I calculated the maximum atomic spin moments of 12 crystals that contain manganese with r2SCAN in VASP, and the table below lists the results. All geometries come from an earlier relaxation with PBEsol. I took the mean atomic mass from the formula, not from the calculations.

```
crystal            max. spin moment of an atom (μB)  mean atomic mass (u)
Mn2Cd2O7 (Fd-3m)                                2.6                  40.6
Mn5CdS (P4/mmm)                                 3.8                  59.9
Mn9Cu3CN2 (P-3m1)                               3.2                  48.3
MnCo2Pd5 (Cmmm)                                 3.9                  88.1
MnCrB2 (I-4m2)                                  2.2                  32.1
Mn3Zn4Fe (P4/mmm)                               3.4                  60.3
Mn2PCl (P3m1)                                   3.9                  44.1
Mn2FeCo3P3 (Amm2)                               3.1                  48.4
MnFe2NiB4 (Pm)                                  2.1                  33.6
LiMnRhO4 (Imma)                                 2.9                  32.7
MnFeCoNi (Pmm2)                                 3.3                  57.1
Mn2Ni4PdPt (Pmm2)                               3.8                  80.8
```

As a rough rule, a higher mean atomic mass comes with a larger maximum atomic spin moment in these crystals. Mn3Zn4Fe and Mn2PCl do not fit the trend: mean atomic mass 60.3 u against 44.1 u, yet maximum atomic spin moment 3.4 μB against 3.9 μB, so the maximum atomic spin moment of Mn3Zn4Fe is smaller.